The table lists 8 point defects in crystals that contain magnesium together with their outward shift of the neighbours and maximum gap near the Fermi level, calculated with PBE in the unnamed plane-wave code.

| crystal | crystal structure | defect | mean outward shift of neighbours (Å) | max. gap near the Fermi level (eV) |
|---|---|---|---|---|
| MgGeO3 | C2/m | O vacancy (site 3 of 3), cell of 29 atoms | -0.3 | 2.38 |
| Mg2GeSnO6 | R3 | O vacancy (site 2 of 2), cell of 39 atoms | 0.0 | 1.98 |
| MgCd4Te4S | Cm | Cd vacancy (site 1 of 4), cell of 29 atoms | -0.2 | 0.93 |
| Mg2SiSnN4 | I-4 | Sn-on-Si antisite, cell of 40 atoms | 0.3 | 1.94 |
| MgZn2O3 | Cmc2_1 | O vacancy (site 3 of 3), cell of 23 atoms | -0.1 | 1.50 |
| Mg4TeSe3 | R3m | Se vacancy (site 2 of 3), −3% biaxial strain in the (0001) plane, cell of 31 atoms | -0.2 | 1.27 |
| MgCdSe2 | R3m | Se vacancy (next to 3 Cd and 1 Mg), cell of 27 atoms | -0.3 | 1.65 |
| MgTe | rock salt | Te vacancy, cell of 53 atoms | 0.2 | 0.54 |

For the crystals in the table, the maximum gap near the Fermi level does not follow the outward shift of the neighbours in any evident way. The largest maximum gap near the Fermi level in the table belongs to the O vacancy in MgGeO3, with 2.38 eV, and the smallest to the Te vacancy in MgTe, with 0.54 eV. A mean maximum gap near the Fermi level of 0.91 eV is found for the 3 crystals that contain tellurium, and one of 1.89 eV for the rest.